# Calculated band gaps: crystals that contain sodium

Below are band gaps for 10 crystals that contain sodium. The values were computed with LDA (VWN), using FLEUR. The calculations use structures relaxed earlier with r2SCAN. The column of mean atomic mass follows directly from each formula.

| crystal | mean atomic mass (u) | band gap (eV) |
|---|---|---|
| NaPb5 (P-42_1m) | 176.5 | 0.00 |
| NaSn5 (P-42_1m) | 102.8 | 0.00 |
| NaI (rock salt) | 74.9 | 3.35 |
| Na3LiI4 (Pm-3m) | 72.9 | 3.47 |
| NaLi3I4 (Pm-3m) | 68.9 | 3.79 |
| NaYSe2 (R-3m) | 67.5 | 1.73 |
| Na3TaS4 (I-43m) | 47.3 | 2.07 |
| Na3SbS4 (I-43m) | 39.9 | 1.80 |
| KNaNb2O6 (R3m) | 34.4 | 2.30 |
| NaS (P6_3/mmc) | 27.5 | 1.06 |

The mean band gap is 3.54 eV among the 3 crystals that contain iodine and 1.28 eV among the others. Sorting by band gap gives no clear pattern in mean atomic mass.